The table below lists the volume per atom, density, band gap and formation energy of 13 crystals that contain calcium, all of which I calculated with r2SCAN-L in VASP 6.6.1.

| crystal | structure | volume per atom (Å³) | density (g/cm³) | band gap (eV) | formation energy (eV/atom) |
|---|---|---|---|---|---|
| CaSiF6 | Fm-3m | 15.200 | 2.5 | 7.80 | -3.548 |
| CaSnF6 | Fm-3m | 18.748 | 3.0 | 5.96 | -3.161 |
| CaTiF6 | Fm-3m | 17.488 | 2.4 | 4.84 | -3.756 |
| Ca2MgS3 | Cc | 27.465 | 2.0 | 3.85 | -1.897 |
| Ca2MgSe3 | Cc | 31.555 | 3.0 | 3.32 | -1.724 |
| Ca2MgTe3 | Cc | 39.869 | 3.4 | 3.09 | -1.368 |
| CaZnO2 | P-4m2 | 13.113 | 4.4 | 1.39 | -2.219 |
| CaCuO2 | P4/mmm | 11.733 | 4.8 | 0.00 | -1.966 |
| CaCu2Sn2 | Cmcm | 21.689 | 6.2 | 0.00 | -0.274 |
| CaMnO2 | P4/mmm | 11.987 | 4.4 | 0.00 | -2.436 |
| CaNiO2 | P4/mmm | 11.356 | 4.8 | 0.00 | -2.050 |
| CaCrO2 | P4/mmm | 11.993 | 4.3 | 0.00 | -2.386 |
| SrCaNi8Sn4 | I422 | 16.843 | 7.5 | 0.00 | -0.307 |

The band gap decreases steadily through the series Ca2MgS3 3.85 eV, Ca2MgSe3 3.32 eV, Ca2MgTe3 3.09 eV, in which one element is swapped for the next heavier one in the same group. In general I found that a larger band gap goes together with a lower density, but not in every case. I noticed at least one case that does not fit. With 7.80 eV, the band gap of CaSiF6 is larger than the 3.85 eV of Ca2MgS3, but the density of CaSiF6 is higher, at 2.5 g/cm³ against 2.0 g/cm³. The 3 crystals that contain fluorine have a mean band gap of 6.20 eV, while the others have a mean of 1.17 eV.